We start with a table of 14 crystals that contain antimony. Its columns show the shear modulus and density, each calculated with VASP 6.6.1 at the r2SCAN level.

| crystal | structure | shear modulus (GPa) | density (g/cm³) |
|---|---|---|---|
| Mg2BiSb3O12 | Cmm2 | 97 | 6.50 |
| GaB3Sb4 | Amm2 | 64 | 5.90 |
| AlGa2SbP2 | P3m1 | 46 | 4.21 |
| GaAlSb2 | P3m1 | 33 | 4.84 |
| In4SbP2N | Pmm2 | 32 | 5.53 |
| YbMg2Sb2 | P-3m1 | 32 | 5.51 |
| In6SbAsP4 | C222 | 31 | 5.06 |
| AlGaIn2Sb2As2 | Pmm2 | 31 | 5.20 |
| In4SbP3 | Amm2 | 30 | 5.00 |
| GaInSb2 | P3m1 | 26 | 5.54 |
| In3SbAs2 | I-4m2 | 25 | 5.56 |
| In4BiSbP2 | Pmm2 | 24 | 5.72 |
| In3Sb2As | Imm2 | 24 | 5.58 |
| GaIn3Sb4 | Amm2 | 24 | 5.56 |

The 9 crystals that contain indium have a mean shear modulus of 27 GPa, while the rest have a mean of 54 GPa. Sorting the table by shear modulus does not put the density into any recognisable order.